### Crystals that contain phosphorus: Grüneisen parameter, lattice thermal conductivity at 300 K and estimated Vickers hardness

We calculated the Grüneisen parameter, lattice thermal conductivity at 300 K and estimated Vickers hardness of 11 crystals that contain phosphorus. The method was PET-OMAD-S. The calculations ran in UPET 0.3.1. The mean atomic mass was not calculated. It is taken from the formula.

<table>
<tr><th>crystal</th><th>structure</th><th>Grüneisen parameter at 300 K</th><th>lattice thermal conductivity at 300 K (W/(m K))</th><th>mean atomic mass (u)</th><th>estimated Vickers hardness (GPa)</th></tr>
<tr><td>AlIn3P4</td><td>P-43m</td><td>0.499</td><td>31.00</td><td>61.92</td><td>4.8</td></tr>
<tr><td>In2AsP</td><td>I-42d</td><td>0.469</td><td>31.59</td><td>83.88</td><td>4.3</td></tr>
<tr><td>AlGa2InP4</td><td>P-4m2</td><td>0.589</td><td>29.14</td><td>50.64</td><td>5.8</td></tr>
<tr><td>In2BP3</td><td>I-4m2</td><td>0.702</td><td>13.42</td><td>55.56</td><td>5.6</td></tr>
<tr><td>AlIn2P3</td><td>I-4m2</td><td>0.518</td><td>29.21</td><td>58.26</td><td>5.1</td></tr>
<tr><td>AlB2AsP2</td><td>I-4m2</td><td>0.739</td><td>108.17</td><td>30.91</td><td>10.9</td></tr>
<tr><td>Al3As2P</td><td>I-4m2</td><td>0.490</td><td>41.03</td><td>43.63</td><td>5.6</td></tr>
<tr><td>In4SbP3</td><td>P-43m</td><td>0.795</td><td>16.80</td><td>84.25</td><td>4.2</td></tr>
<tr><td>Al3InP4</td><td>P-43m</td><td>0.476</td><td>26.14</td><td>39.96</td><td>5.7</td></tr>
<tr><td>Al2GaP3</td><td>P3m1</td><td>0.455</td><td>43.08</td><td>36.10</td><td>6.5</td></tr>
<tr><td>GaAlP2</td><td>R3m</td><td>0.607</td><td>44.51</td><td>39.66</td><td>5.9</td></tr>
</table>

The Grüneisen parameter ranges from 0.455 for Al2GaP3 to 0.795 for In4SbP3. There is no clear link between the Grüneisen parameter and the lattice thermal conductivity at 300 K in this set. Group the crystals by whether they contain aluminium. There are 8 that do, with a mean Grüneisen parameter of 0.547. The others have a mean Grüneisen parameter of 0.655.